For this report, the band gaps of 13 crystals of two elements were calculated with HSE06@PBE using GPAW 26.7.0, and the results are collected in the following table. For the structures, I used geometries that had been relaxed earlier with PBEsol. While the other values come from the calculations, the mean atomic mass is fixed by the formula of each crystal.

| crystal | structure | band gap (eV) | mean atomic mass (u) |
|---|---|---|---|
| SiO2 | Cc | 7.4 | 20.03 |
| PbBr2 | rutile | 3.2 | 122.34 |
| Cs2O | R-3m | 2.3 | 93.94 |
| ZrS2 | P2_1/c | 1.5 | 51.78 |
| CdAs | Pbca | 0.6 | 93.67 |
| Si7Ge | I-42m | 1.0 | 33.65 |
| SiO2 | I-4m2 | 7.5 | 20.03 |
| CsBr | P6_3/mmc | 5.2 | 106.41 |
| CdS | rock salt | 1.1 | 72.23 |
| BeS3 | P-42_1m | 2.7 | 26.30 |
| Mg3As2 | Pn-3m | 1.4 | 44.55 |
| Zn3P2 | P4_2/nmc | 1.0 | 51.62 |
| Mg2Si | antifluorite | 0.6 | 25.56 |

A mean band gap of 5.7 eV is found for the 3 crystals that contain oxygen, against 1.8 eV for all the others. Comparing the mean atomic mass with the band gap, no clear relation between the two can be seen for these crystals.